Crystals that contain palladium, with calculated net spin moment per atom and formation energy

Calculations with PBEsol in SIESTA 5.4.2 gave the net spin moment per atom and formation energy of 7 crystals that contain palladium, which are collected in the table.

| crystal | net moment per atom (μB) | formation energy (eV/atom) |
|---|---|---|
| Mn5Co4Pd (P4/mmm) | 2.09 | 0.0058 |
| FePd (WC type) | 1.58 | 0.0291 |
| Mn2NiPd3Ge3 (Amm2) | 0.76 | -0.2798 |
| MnFe2Ni6Pd3 (Pmm2) | 1.20 | -0.0652 |
| Co2PdPt3Si3 (Amm2) | 0.22 | -0.4821 |
| FePd (P4/mmm) | 1.64 | -0.0491 |
| MnFe2Ni5Pd4 (Pmm2) | 1.18 | -0.0894 |

The formation energy ranges from -0.4821 eV/atom for Co2PdPt3Si3 to 0.0291 eV/atom for FePd (WC type). The data show that a higher formation energy is usually found alongside a larger net spin moment per atom. Compared with FePd (WC type), Mn5Co4Pd has a larger net spin moment per atom, 2.09 μB against 1.58 μB. Its formation energy, however, is lower: 0.0058 eV/atom against 0.0291 eV/atom. The mean formation energy is -0.0436 eV/atom among the 4 crystals that contain iron and -0.2520 eV/atom among the remainder.